**Crystals that contain strontium, mean nearest-neighbour distance, maximum zone-centre phonon frequency without LO shift and minimum optical phonon frequency**

The table holds 12 crystals that contain strontium with their mean nearest-neighbour distance, maximum zone-centre phonon frequency without LO shift and minimum optical phonon frequency, all calculated with PBE using CP2K 2026.2.

```
crystal        structure  mean nearest-neighbour distance (Å)  max. phonon at Γ, no LO shift (cm⁻¹)  min. optical phonon at Γ (cm⁻¹)
SrCuSb      half-Heusler                               2.9645                                   146                            106.2
SrAl2Ga2           P-3m1                               2.7443                                   244                             95.6
Sr2TiO4           I4/mmm                               2.1334                                   537                             86.2
SrGa2Pd2          I4/mmm                               2.7329                                   211                             85.1
Sr4Sb2O           I4/mmm                               2.8826                                   289                             67.4
Sr4As3             I-43d                               3.1587                                   146                             56.9
SrLi3AlTe4         P-43m                               2.7830                                   377                             47.4
Sr4Pb3             I-43d                               3.4867                                   106                             23.0
Sr2TiSnO6           I4/m                               2.1231                                   735                            −45.3
BaSrGa4             Pmmm                               2.8841                                   203                            −60.6
Sr2HfSnO6          Fm-3m                               2.2291                                   789                           −146.9
Sr2HfPbO6          Fm-3m                               2.2464                                   767                           −177.8
```

On the whole the mean nearest-neighbour distance falls as the maximum zone-centre phonon frequency without LO shift rises, with some exceptions. I note Sr4Sb2O as an exception. Against SrGa2Pd2, it has the higher maximum zone-centre phonon frequency without LO shift (289 cm⁻¹ against 211 cm⁻¹), while its mean nearest-neighbour distance is larger (2.8826 Å against 2.7329 Å).

There is one more case of this kind. Although the maximum zone-centre phonon frequency without LO shift of Sr2HfSnO6 (789 cm⁻¹) is higher than that of Sr2TiSnO6 (735 cm⁻¹), the mean nearest-neighbour distance of Sr2HfSnO6 is larger, 2.2291 Å compared with 2.1231 Å for Sr2TiSnO6. The mean nearest-neighbour distance of Sr4Pb3, 3.4867 Å, is the largest mean nearest-neighbour distance here, while that of Sr2TiSnO6, 2.1231 Å, is the smallest mean nearest-neighbour distance. I have written imaginary phonon frequencies as negative values in the table. A structure with any of them is not stable in this form.